Calculated with HSE06 in the unnamed plane-wave code, the substitution energy and maximum gap near the Fermi level of 9 gallium-doped crystals are listed here.

```
crystal,crystal structure,defect,substitution energy (eV),max. gap near the Fermi level (eV)
Cu2HgGeS4,Pmn2_1,"Ga-doped, cell of 32 atoms",-0.2,1.005
CdAg2SiS4,Pmn2_1,"Ga-doped, cell of 32 atoms",1.3,2.129
ZnCN2,I-42d,"Ga-doped, cell of 32 atoms",4.0,1.940
MgSe,wurtzite,"Ga-doped, cell of 48 atoms",2.7,2.382
Ti3Pb2O8,C2/m,"Ga-doped, cell of 26 atoms",0.1,1.934
InCuTe2,I-42d,"Ga-doped, cell of 32 atoms",0.1,1.081
Y2C3N6,C2/m,"Ga-doped, cell of 33 atoms",3.9,2.972
Sc6TeO12,R-3,"Ga-doped, cell of 38 atoms",5.1,5.400
ZnGeO3,R3c,"Ga-doped, cell of 40 atoms",0.9,3.178
```

- Ga-doped Sc6TeO12 has the largest maximum gap near the Fermi level in the table, 5.400 eV. The smallest belongs to Ga-doped Cu2HgGeS4, with 1.005 eV.
- Where the maximum gap near the Fermi level is larger, the substitution energy is mostly higher too.
- An exception is Ga-doped ZnGeO3. Its maximum gap near the Fermi level, 3.178 eV, is larger than that of Ga-doped ZnCN2, 1.940 eV, but its substitution energy, 0.9 eV, is lower than the 4.0 eV of Ga-doped ZnCN2.
- Ga-doped ZnCN2 and Ga-doped Ti3Pb2O8 have nearly the same maximum gap near the Fermi level, 1.940 eV and 1.934 eV, but clearly different substitution energies, 4.0 eV and 0.1 eV.

The defects carry no charge, and their energies assume exchange of atoms with the pure elements.